The basal-plane product of resistivity and mean free path and minimum optical phonon frequency of 8 crystals that contain titanium were computed with r2SCAN. The unnamed code was used for all runs, and the table shows the results.

```
crystal,structure,basal-plane product of resistivity and mean free path (×10⁻¹⁶ Ω m²),min. optical phonon at Γ (cm⁻¹)
TiAlAg,I4mm,14.51,130.31
ZrTiC2,R-3m,28.74,211.86
TiWC,P3m1,56.21,179.54
TiMoN,R3m,11.35,193.05
TiCu2,P6/mmm,10.73,80.46
TiMo2,I4/mmm,6.28,220.76
HfTiN2,P-6m2,25.09,186.04
TiAl2Cu,P-6m2,11.31,128.16
```

Of all crystals in the table, TiWC has the largest basal-plane product of resistivity and mean free path and TiMo2 the smallest. Here the basal-plane product of resistivity and mean free path and the minimum optical phonon frequency seem unrelated. Neither tracks the other in a clear way. With almost equal basal-plane products of resistivity and mean free path (11.35 ×10⁻¹⁶ Ω m² and 11.31 ×10⁻¹⁶ Ω m²), TiMoN and TiAl2Cu still differ clearly in minimum optical phonon frequency: 193.05 cm⁻¹ against 128.16 cm⁻¹.